### Density of states near the Fermi level and Fermi velocity for a set of crystals that contain magnesium

For 7 crystals that contain magnesium, the density of states near the Fermi level and Fermi velocity given below were obtained from WC calculations carried out in Elk 10.4.9. Prior to these calculations, all structures were relaxed with PBEsol.

```
crystal	structure	DOS within 0.2 eV of the Fermi level (states/eV per atom)	mean Fermi velocity (×10⁵ m/s)
MgRu	P4/mmm	1.40	3.67
LuMg3	Cu3Au type	0.80	5.24
MgZr	CsCl type	0.61	3.12
MgPb	NiAs type	0.50	8.28
MgTl	CsCl type	0.37	13.36
MgPd	P4/mmm	0.28	8.31
MgCdAg2	Heusler	0.26	13.74
```

A higher density of states near the Fermi level is, for most entries, accompanied by a lower Fermi velocity. This does not apply to every pair. MgRu has a higher density of states near the Fermi level than MgZr (1.40 states/eV per atom and 0.61 states/eV per atom) and nevertheless a higher Fermi velocity (3.67 ×10⁵ m/s and 3.12 ×10⁵ m/s).